### Results for films that contain oxygen: electron affinity and band gap

The table lists electron affinity and band gap for 9 films that contain oxygen, calculated with r2SCAN in the unnamed plane-wave code.

```
crystal          crystal structure                    film  electron affinity (eV)  band gap (eV)
SiO2(110)                   C222_1                  13.0 Å                   4.185          2.417
TiZnO3(0001)                   R-3                  13.8 Å                   3.048          3.539
InCuO2(11-20)                 R-3m                   8.4 Å                   4.017          0.457
Al2In2S5O(100)                  C2                  13.6 Å                   4.543          1.360
Y10S2O13(100)                    –  11 Å, S at the surface                   2.890          2.672
PbO2(010)                        –  15 Å, O at the surface                   7.209          0.383
ScIn2Cu3O6(010)               C2/m                   4.9 Å                   3.637          0.913
LaSO(110)                     Cmce                   5.4 Å                   1.693          2.484
ScInCdO4(11-20)                R3m                   5.1 Å                   3.726          1.805
```

A larger electron affinity mostly goes with a smaller band gap in this table. The tendency does not hold for SiO2(110) compared with ScIn2Cu3O6(010). With electron affinity values of 4.185 eV and 3.637 eV, their band gaps are 2.417 eV and 0.913 eV, so the band gap of SiO2(110) is larger. Of all entries, TiZnO3(0001) shows the largest band gap (3.539 eV) and PbO2(010) the smallest (0.383 eV). Of the crystals listed, 4 contain indium. Their mean band gap is 1.134 eV, against 2.299 eV for the others.